For 16 oxygen interstitials, the maximum shift of a host atom and defect formation energy were calculated with SevenNet-l3i5, using SevenNet. The table collects the results.

```
crystal,crystal structure,defect,max. shift of a host atom (Å),defect formation energy (eV)
Ba2HfNbO6,P4/mmm,"O interstitial, cell of 31 atoms",1.11,-1.3
Si3GeO8,C2,"O interstitial, cell of 25 atoms",0.84,2.0
Y2TaNbO8,C2,"O interstitial, cell of 25 atoms",0.77,2.0
MgCdSn2O6,R3,"O interstitial, cell of 41 atoms",0.76,1.8
Li2TaNbO6,R3,"O interstitial, cell of 41 atoms",0.71,1.9
SiO2,P3_121,"O interstitial, cell of 28 atoms",0.70,2.3
Re7B3,P6_3mc,"O interstitial, cell of 41 atoms",0.67,1.9
Al2InN3,P3m1,"O interstitial, cell of 37 atoms",0.66,0.4
AlGaIn2N4,I-4,"O interstitial, cell of 33 atoms",0.65,0.9
Si,diamond,"O interstitial, cell of 55 atoms",0.46,-1.8
Li3Al2Pd3,Pmm2,"O interstitial, cell of 33 atoms",0.23,-4.2
ScPd6Sb,P4/mmm,"O interstitial, cell of 33 atoms",0.22,-0.3
CeO2,fluorite,"O interstitial, cell of 25 atoms",0.19,7.1
NbN,WC type,"O interstitial, −0.5% biaxial strain in the (0001) plane, cell of 37 atoms",0.17,1.4
NbSiC2,P6_3mc,"O interstitial, cell of 33 atoms",0.12,0.2
Rb2PtI6,Fm-3m,"O interstitial, cell of 37 atoms",0.08,1.9
```

The defect formation energy ranges from −4.2 eV for the O interstitial in Li3Al2Pd3 to 7.1 eV for the O interstitial in CeO2. In this table, the defect formation energy and the maximum shift of a host atom show no clear relation. A mean defect formation energy of −1.0 eV holds for the 3 crystals that contain aluminium, against 1.5 eV for the rest. Defect energies here are for neutral defects, with atoms exchanged against the pure elements.